**Calculated density, mean nearest-neighbour distance and formation energy for crystals of space group Imm2 that contain tellurium**

I calculated the density, mean nearest-neighbour distance and formation energy of 8 crystals of space group Imm2 that contain tellurium with SevenNet-l3i5. The program used was SevenNet 0.13.0. The results are collected in the table.

| crystal | density (g/cm³) | mean nearest-neighbour distance (Å) | formation energy (eV/atom) |
|---|---|---|---|
| Zn5TeSe3S | 4.99 | 2.479 | -0.669 |
| MgZn2Cd2Te5 | 5.09 | 2.753 | -0.551 |
| Cd5TeSe2S2 | 5.14 | 2.636 | -0.592 |
| Cd3Te2Se | 5.43 | 2.759 | -0.516 |
| GeBi2Te2S2 | 5.70 | 2.686 | -0.151 |
| Mg2Hg3Te5 | 5.92 | 2.842 | -0.446 |
| GeBi2Te2Se2 | 6.76 | 2.822 | -0.165 |
| FeCoTe2 | 8.83 | 2.578 | -0.019 |

Among these crystals, the density is highest for FeCoTe2, with 8.83 g/cm³. It is lowest for Zn5TeSe3S, with 4.99 g/cm³. In most cases, a higher formation energy goes with a higher density. The trend does not hold for MgZn2Cd2Te5 and Cd5TeSe2S2. MgZn2Cd2Te5 has a formation energy of -0.551 eV/atom, while Cd5TeSe2S2 has -0.592 eV/atom. However, MgZn2Cd2Te5 has a density of 5.09 g/cm³, which is lower than the 5.14 g/cm³ of Cd5TeSe2S2. The mean density differs between two groups. It is 5.22 g/cm³ for the 3 crystals that contain cadmium. It is 6.44 g/cm³ for the others.